### Calculated values of surface energy, mean nearest-neighbour distance, ionisation energy and minimum direct gap for films that contain tantalum

For 7 films that contain tantalum I calculated the surface energy, mean nearest-neighbour distance, ionisation energy and minimum direct gap with r2SCAN+rVV10, running the calculations in the unnamed plane-wave code. The results are in the table that follows.

| crystal | crystal structure | film | surface energy (J/m²) | mean nearest-neighbour distance (Å) | ionisation energy (eV) | minimum direct gap (eV) |
|---|---|---|---|---|---|---|
| LiTaO3(11-20) | R3c | 7.8 Å | 1.74 | 1.90 | 7.34 | 3.6 |
| TaGaO4(010) | P2/c | 11.2 Å | 1.69 | 1.89 | 7.90 | 3.7 |
| TaInO4(001) | P2/c | 5.2 Å | 1.61 | 1.90 | 7.21 | 3.4 |
| YTaO4(110) | C2/c | 14.2 Å | 1.45 | 1.96 | 5.53 | 4.5 |
| SrTa2O6(11-20) | P-31m | 10.6 Å | 1.19 | 1.97 | 8.02 | 4.7 |
| TaVO5(010) | P2_1/m | 9.3 Å | 0.94 | 1.78 | 6.65 | 1.5 |
| LaTaO4(010) | P2/c | 17.0 Å | 0.90 | 1.99 | 7.05 | 4.4 |

A larger mean nearest-neighbour distance usually goes with a larger minimum direct gap here. The tendency does not hold for TaInO4(001) and TaGaO4(010). The mean nearest-neighbour distance of TaInO4(001) is 1.90 Å and that of TaGaO4(010) is 1.89 Å, but the minimum direct gap of TaInO4(001), 3.4 eV, is smaller than the 3.7 eV of TaGaO4(010).